Band gap and volume per atom of crystals of four elements: calculated values

Listed below are 19 crystals of four elements with their band gap and volume per atom. These are calculated values, obtained with r2SCAN in VASP.

```
crystal      structure  band gap (eV)  volume per atom (Å³)
SrLaTi2O6        I-42m            0.0                  12.1
TiRuMo2C2         Imm2            0.0                  12.1
Mg4TiSiO8         P3m1            5.0                  10.8
Ag2HgSnTe4        Pmm2            0.0                  34.1
Ni5IrWMo          Amm2            0.0                  12.2
In5CuAgSn         P4mm            0.0                  22.7
AlIn3As2N2        Cmm2            0.0                  19.7
Ti2W3SiC6        P-62m            0.0                  11.7
ZnHg5Te3Se3         Cm            0.0                  31.4
Zr2SnPb3O9        Cmmm            3.0                  14.2
Ca3Ag3SbP2         P-6            0.0                  21.6
Mg2ZrHfO6       P4/mmm            1.4                  13.4
Hf2Ti2MoN5        Imm2            0.0                  10.5
B3AsPN              Cm            0.3                  10.4
MgCd2TeSe2      Cmc2_1            1.1                  29.9
Ba3ZrSn2O9      P4/mmm            2.2                  14.4
Cd3Pb3SeS5        P3m1            0.8                  30.2
ZrTi2PdSi4        Pmmm            0.0                  15.2
Zr2SiGeO8           Cm            4.0                  12.6
```

Across these crystals, the volume per atom and the band gap vary without any clear relation to each other. The largest volume per atom belongs to Ag2HgSnTe4 (34.1 Å³), and the smallest volume per atom to B3AsPN (10.4 Å³). The mean volume per atom is 31.8 Å³ for the 3 crystals that contain tellurium, against 15.2 Å³ for the rest.